Table of density of states near the Fermi level and volume per atom for crystals that contain indium

The workflow computed density of states near the Fermi level and volume per atom for 6 crystals that contain indium. It used MS0 as the method and VASP 6.6.1 as the program. The results are collected in the following table. Mean atomic masses are taken from the chemical formulas. They are not outputs of the calculations.

| crystal | structure | DOS within 0.2 eV of the Fermi level (states/eV per atom) | mean atomic mass (u) | volume per atom (Å³) |
|---|---|---|---|---|
| Ga2In2AsN3 | R3m | 0.07 | 60.75 | 16.15 |
| InSe | I4/mmm | 0.09 | 96.90 | 25.01 |
| Ga2In2Sb3As | R3m | 0.06 | 101.16 | 30.38 |
| InNiAu2 | P4/mmm | 0.54 | 141.86 | 15.95 |
| InCuAu2 | P4/mmm | 0.29 | 143.08 | 16.38 |
| InAu2Pd | P4/mmm | 0.44 | 153.79 | 16.91 |

For InNiAu2, the density of states near the Fermi level is 0.54 states/eV per atom. No other crystal in the table reaches this value. At the other end, Ga2In2Sb3As has the lowest density of states near the Fermi level, 0.06 states/eV per atom. As a rule, the mean atomic mass is higher in crystals whose density of states near the Fermi level is higher. Compare Ga2In2AsN3 with Ga2In2Sb3As. The density of states near the Fermi level is 0.07 states/eV per atom for Ga2In2AsN3 and 0.06 states/eV per atom for Ga2In2Sb3As, so it is higher for Ga2In2AsN3. The mean atomic mass is 60.75 u for Ga2In2AsN3 and 101.16 u for Ga2In2Sb3As, which is lower for Ga2In2AsN3. The mean density of states near the Fermi level is 0.42 states/eV per atom for the 3 crystals that contain gold and 0.07 states/eV per atom for all others.